## Results for crystals of three elements: effective hole mass, minimum direct gap and density

The table below lists the effective hole mass, minimum direct gap and density of 10 crystals of three elements, calculated with LDA in GPAW.

```
crystal      structure  hole mass (mₑ)  minimum direct gap (eV)  density (g/cm³)
MgZnSe2           P3m1            0.33                      1.6              4.4
In4SeS3           P3m1            0.19                      0.6              5.1
MgZn2Te3          Imm2            0.24                      1.6              5.2
MgZn2Te3          P3m1            0.23                      1.4              5.2
ZnCdTe2           P3m1            0.18                      0.8              6.1
Ag2HgI4          P-42m            0.42                      0.9              6.4
PbSb2O6          P-31m            0.66                      2.4              7.2
TiRhSb    half-Heusler            0.69                      1.7              8.3
LuAgO2            R-3m            0.62                      2.8              8.8
W2Se3S              Cm            0.80                      1.4              9.3
```

- As a tendency, a crystal with a higher density also has a larger effective hole mass.
- Not every pair fits. Take ZnCdTe2 (density 6.1 g/cm³, effective hole mass 0.18 mₑ) and MgZnSe2 (density 4.4 g/cm³, effective hole mass 0.33 mₑ): ZnCdTe2 has the higher density, yet its effective hole mass is smaller.
- The density ranges from 4.4 g/cm³ for MgZnSe2 to 9.3 g/cm³ for W2Se3S.